Here we collect 8 crystals of space group Immm together with their density of states near the Fermi level, formation energy, volume per atom and density. Every value was calculated with r2SCAN, using VASP.

| crystal | DOS within 0.2 eV of the Fermi level (states/eV per atom) | formation energy (eV/atom) | volume per atom (Å³) | density (g/cm³) |
|---|---|---|---|---|
| Sc3CoC4 | 0.341 | −0.5967 | 11.10 | 4.5 |
| Y2TaP3O | 0.079 | −1.5744 | 19.81 | 5.6 |
| GaIn2Te2Se | 0.344 | −0.3738 | 27.09 | 6.5 |
| Ta2Nb3P5 | 0.624 | −0.6185 | 16.36 | 8.1 |
| TiTa2C3 | 0.291 | −0.8916 | 10.84 | 11.4 |
| ZrTa2C3 | 0.276 | −0.8656 | 11.70 | 11.6 |
| Ta2NbC3 | 0.304 | −0.7199 | 11.18 | 12.1 |
| HfTa2C3 | 0.262 | −0.9074 | 11.51 | 13.9 |

The density of states near the Fermi level ranges from 0.079 states/eV per atom for Y2TaP3O up to 0.624 states/eV per atom for Ta2Nb3P5. If we compare two crystals, the one with the higher formation energy will in most cases also have the higher density of states near the Fermi level. Sc3CoC4 and Ta2Nb3P5 go against this. Although Sc3CoC4 has the higher formation energy of the two (−0.5967 eV/atom and −0.6185 eV/atom), its density of states near the Fermi level of 0.341 states/eV per atom is lower than the 0.624 states/eV per atom of Ta2Nb3P5. The series TiTa2C3 0.291 states/eV per atom, ZrTa2C3 0.276 states/eV per atom, HfTa2C3 0.262 states/eV per atom differs in one element only, taken from successive rows of one group. The density of states near the Fermi level falls at every step.